Crystals of space group Aem2 that contain selenium compared by lattice parameter b, effective electron mass and lattice parameter a

PBEsol calculations in VASP 6.6.1 gave the lattice parameter b, effective electron mass and lattice parameter a listed here for 7 crystals of space group Aem2 that contain selenium.

| crystal | b (Å) | electron mass (mₑ) | a (Å) |
|---|---|---|---|
| In2CdSe4 | 8.2551 | 0.09 | 8.276 |
| CdAg2SiSe4 | 8.3968 | 0.07 | 8.395 |
| Mg4Te2SeS | 8.6601 | 0.19 | 8.680 |
| ZnCd2HgSe2S2 | 8.2133 | 0.05 | 8.316 |
| CaZnSnSe4 | 8.3887 | 0.23 | 10.003 |
| MgZnSnSe4 | 8.1080 | 0.16 | 8.162 |
| ZnIn2Se4 | 8.0429 | 0.09 | 8.034 |

At the extremes of lattice parameter a stand CaZnSnSe4 with 10.003 Å and ZnIn2Se4 with 8.034 Å. The lattice parameter a mostly rises with the lattice parameter b: a larger lattice parameter b tends to come with a larger lattice parameter a. The trend fails for In2CdSe4 against ZnCd2HgSe2S2. With the larger lattice parameter b (8.2551 Å against 8.2133 Å), In2CdSe4 has the smaller lattice parameter a (8.276 Å against 8.316 Å).